Calculations with PBE in VASP give the Fermi velocity, lattice parameter a and density of states near the Fermi level of the 13 crystals of space group P3m1 that contain nitrogen shown in the table.

```
crystal,mean Fermi velocity (×10⁵ m/s),a (Å),DOS within 0.2 eV of the Fermi level (states/eV per atom)
NbRuCN,3.009,2.9619,0.6
TaVN,4.555,3.0145,0.5
TaWN,6.007,3.0627,0.6
AlFeSbN,5.024,3.0739,0.6
TaMoN,5.365,3.0955,0.6
TaNbN2,3.248,3.1688,0.2
HfCuN2,2.439,3.2522,0.9
TaRuN2,5.389,3.2651,0.4
Ni2BrN,2.219,3.2960,1.0
SnPbSbN,10.017,3.4291,0.3
HfPbSbN,8.193,3.4775,0.4
ZrPbSbN,7.735,3.5052,0.4
EuSnPN,1.562,3.9148,0.9
```

The largest lattice parameter a in the table belongs to EuSnPN, with 3.9148 Å. The smallest belongs to NbRuCN, with 2.9619 Å. Within this set, the Fermi velocity does not follow the lattice parameter a in any clear way. Split the table into the 3 crystals that contain lead and the rest. The mean lattice parameter a is 3.4706 Å for the first group and 3.2105 Å for the second.

Calculations of this type do not establish that all of these crystals can be made, and some have never been more than a model.